Maximum atomic spin moment and gap between filled and empty levels of lead-doped crystals

Using Quantum ESPRESSO with PBEsol, we obtained the maximum atomic spin moment and gap between filled and empty levels of 8 lead-doped crystals, listed below.

| crystal | crystal structure | defect | max. spin moment of an atom (μB) | gap between filled and empty levels (eV) |
|---|---|---|---|---|
| Sc2AlN3 | Cmc2_1 | Pb-doped, cell of 36 atoms | 0.10 | 0.00 |
| ScAlGa2N4 | P-42m | Pb-doped, cell of 32 atoms | 0.13 | 0.00 |
| Sc2GaInO6 | R3 | Pb-doped, cell of 40 atoms | 0.14 | 0.08 |
| AlGaIn2O6 | R3 | Pb-doped, cell of 40 atoms | 0.14 | 0.00 |
| Al2GaInO6 | R3 | Pb-doped, cell of 40 atoms | 0.14 | 0.00 |
| AlBO3 | R-3c | Pb-doped, cell of 40 atoms | 0.18 | 0.13 |
| LiAlS2 | R3m | Pb-doped, cell of 28 atoms | 0.21 | 0.02 |
| LiMnF3 | R-3 | Pb-doped, cell of 40 atoms | 4.08 | 0.77 |

The gap between filled and empty levels and the maximum atomic spin moment broadly rise together: where the gap between filled and empty levels is larger, the maximum atomic spin moment is mostly larger. Pb-doped Sc2GaInO6 and Pb-doped LiAlS2 go against this trend: Pb-doped Sc2GaInO6 has the larger gap between filled and empty levels of the two (0.08 eV against 0.02 eV), yet its maximum atomic spin moment is smaller (0.14 μB against 0.21 μB).